Calculated lattice parameter c and band gap of crystals of space group C2/m

The following table gives the calculated lattice parameter c and band gap of 11 crystals of space group C2/m. The calculations were carried out with OFR2 in VASP.

| crystal | c (Å) | band gap (eV) |
|---|---|---|
| Cr2Mo2C3 | 5.062 | 0.000 |
| HfZn3AlGa2 | 5.654 | 0.000 |
| InSb | 5.000 | 0.000 |
| WAs2 | 7.680 | 0.000 |
| Ti2Cr2C3 | 5.083 | 0.000 |
| Cr2Al2C3 | 5.271 | 0.000 |
| BaW2Se6 | 7.542 | 0.549 |
| BaW2O6 | 5.989 | 1.326 |
| Sc2C3N6 | 5.071 | 1.770 |
| Y2C3N6 | 5.220 | 2.399 |
| Ba2TaBiO6 | 6.092 | 2.428 |

At one end of the range lies WAs2, with a lattice parameter c of 7.680 Å, and at the other end lies InSb, with a lattice parameter c of 5.000 Å. The values of the lattice parameter c are scattered without apparent order when they are set against the band gap. Averaged over the 3 crystals that contain tungsten, the lattice parameter c amounts to 7.070 Å. For the rest of the table the corresponding mean is 5.307 Å.